**Table of maximum atomic spin moment, degree of spin polarisation near the Fermi level and formation energy for crystals that contain vanadium**

We calculated the maximum atomic spin moment, degree of spin polarisation near the Fermi level and formation energy of 10 crystals that contain vanadium with PBE in ABINIT 10.8.3. The results are collected in the table below.

```
crystal   structure  max. spin moment of an atom (μB)  degree of spin polarisation (%)  formation energy (eV/atom)
LiVC2O6         R32                               1.7                           100.00                     -1.6587
HfVO4         I-4m2                               1.0                            99.81                     -2.8365
VWSi4          Amm2                               0.4                             9.18                     -0.1257
VMoCl2F6      Fm-3m                               2.1                            99.13                     -1.7518
ScVW           Imma                               0.5                            15.66                      0.1071
VCrCl2F6      Fm-3m                               3.0                            99.92                     -1.7846
V3CdN         Pm-3m                               0.4                             8.56                     -0.3810
V2S5           Cmmm                               0.6                            15.47                     -0.4089
HfVC           P3m1                               0.3                            12.64                     -0.4746
Ba2VFeO6     P4/mmm                               3.5                            37.36                     -2.3317
```

Of all crystals in the table, ScVW has the highest formation energy and HfVO4 the lowest. In general, the formation energy is lower where the maximum atomic spin moment is larger, although there are exceptions. The tendency does not hold for ScVW and HfVC. For ScVW, the maximum atomic spin moment is 0.5 μB and the formation energy is 0.1071 eV/atom. For HfVC, they are 0.3 μB and -0.4746 eV/atom. So ScVW has the larger maximum atomic spin moment but the higher formation energy. The 3 crystals that contain oxygen have a mean formation energy of -2.2756 eV/atom. The mean for the other crystals is -0.6885 eV/atom. Calculations of this kind do not show whether all of these crystals can be made. Some of them exist only on paper.